Summary of computed maximum shift of a host atom and outward shift of the neighbours for point defects in crystals that contain germanium

Listed below are the maximum shift of a host atom and outward shift of the neighbours of 12 point defects in crystals that contain germanium, each computed at the PBEsol level with VASP 6.6.1.

| crystal | crystal structure | defect | max. shift of a host atom (Å) | mean outward shift of neighbours (Å) |
|---|---|---|---|---|
| Si4Ge3Sn2C3 | P3m1 | C vacancy (site 2 of 3), cell of 35 atoms | 0.809 | -0.809 |
| Si3Ge2C | I-4m2 | C vacancy, cell of 29 atoms | 0.249 | -0.013 |
| SiGe2Pb | P3m1 | Pb vacancy (next to 3 Ge and 1 Si), cell of 31 atoms | 0.837 | -0.675 |
| Hf4Si2GeSnO16 | P-4m2 | O vacancy (site 2 of 4), cell of 23 atoms | 0.494 | -0.440 |
| MgGeN2 | P3m1 | N vacancy (next to 1 Ge and 3 Mg), −2.25% biaxial strain in the (0001) plane, cell of 35 atoms | 0.093 | -0.033 |
| Si4Ge3Sn3 | R3m | Sn-on-Ge antisite (next to 1 Si and 3 Sn), cell of 30 atoms | 0.168 | 0.134 |
| GeSnO4 | Pmn2_1 | Sn-on-Ge antisite, cell of 24 atoms | 0.137 | 0.108 |
| Si2GeSnC2 | P3m1 | Si-on-Sn antisite, cell of 24 atoms | 0.233 | -0.173 |
| Zr2SiGeO8 | P-4m2 | Ge-on-Zr antisite, cell of 24 atoms | 0.186 | -0.183 |
| Si2GeSn | R3m | Sn vacancy, cell of 27 atoms | 0.738 | -0.559 |
| GeTe | rock salt | Te-on-Ge antisite, cell of 32 atoms | 0.107 | 0.107 |
| Ni6SiGe | P4/mmm | Ni vacancy (next to 8 Ni and 4 Si), cell of 31 atoms | 0.058 | -0.036 |

When the crystals were compared pairwise, the one with the larger maximum shift of a host atom usually had the smaller outward shift of the neighbours. The trend was broken by the Sn-on-Ge antisite in Si4Ge3Sn3 and the Ni vacancy in Ni6SiGe: although the maximum shift of a host atom was larger for the Sn-on-Ge antisite in Si4Ge3Sn3 (0.168 Å) than for the Ni vacancy in Ni6SiGe (0.058 Å), the outward shift of the neighbours of the Sn-on-Ge antisite in Si4Ge3Sn3 was larger, at 0.134 Å against -0.036 Å.

The C vacancy in Si3Ge2C and the Ge-on-Zr antisite in Zr2SiGeO8 were also an exception: the C vacancy in Si3Ge2C had the larger maximum shift of a host atom (0.249 Å against 0.186 Å), yet its outward shift of the neighbours was larger than that of the Ge-on-Zr antisite in Zr2SiGeO8 (-0.013 Å against -0.183 Å). Averaged over the 9 crystals that contain silicon, the outward shift of the neighbours was -0.306 Å, whereas the average over the rest was 0.061 Å. Among these crystals, the outward shift of the neighbours reached its maximum of 0.134 Å for the Sn-on-Ge antisite in Si4Ge3Sn3 and its minimum of -0.809 Å for the C vacancy in Si4Ge3Sn2C3.